**Calculated minimum direct gap, formation energy and effective electron mass for crystals of space group Pmm2 that contain oxygen**

The rows hold 11 crystals of space group Pmm2 that contain oxygen. Their minimum direct gap, formation energy and effective electron mass are calculated values, obtained with PBEsol in VASP. Mean atomic mass comes from the formula alone, not from the calculations.

| crystal | minimum direct gap (eV) | mean atomic mass (u) | formation energy (eV/atom) | electron mass (mₑ) |
|---|---|---|---|---|
| ZrPbBi2O6 | 1.0 | 81 | −1.7197 | 0.6 |
| ZrSn2Pb3O9 | 2.1 | 73 | −1.8436 | 0.4 |
| SrMgHfPbO6 | 1.9 | 59 | −2.3593 | 0.5 |
| HfTiSn2O6 | 1.5 | 56 | −2.4888 | 0.3 |
| Sc2SnPbO6 | 1.3 | 51 | −2.0753 | 0.8 |
| KLiTa2O6 | 2.2 | 50 | −2.7383 | 0.5 |
| ScTi2AuO6 | 1.9 | 43 | −2.4963 | 0.9 |
| Zr2AlAgO6 | 1.6 | 41 | −2.6153 | 0.5 |
| ZrGe2SnO8 | 0.9 | 40 | −1.9740 | 0.2 |
| Zr3GeO8 | 2.1 | 40 | −2.9983 | 0.5 |
| NaYZr2O6 | 3.5 | 39 | −3.1972 | 0.5 |

At the top for formation energy stands ZrPbBi2O6, with −1.7197 eV/atom. At the bottom stands NaYZr2O6, with −3.1972 eV/atom. Mean atomic mass and formation energy go together, as a rule. A higher mean atomic mass mostly comes with a higher formation energy. Exceptions exist. Take KLiTa2O6: its mean atomic mass, 50 u, is higher than that of ZrGe2SnO8, 40 u. Yet its formation energy, −2.7383 eV/atom, is lower than that of ZrGe2SnO8, −1.9740 eV/atom. Split the table. The 4 crystals that contain lead average −1.9995 eV/atom in formation energy, the remaining ones −2.6440 eV/atom.

Whether each of these crystals can be made is not shown by such calculations. Some are purely hypothetical.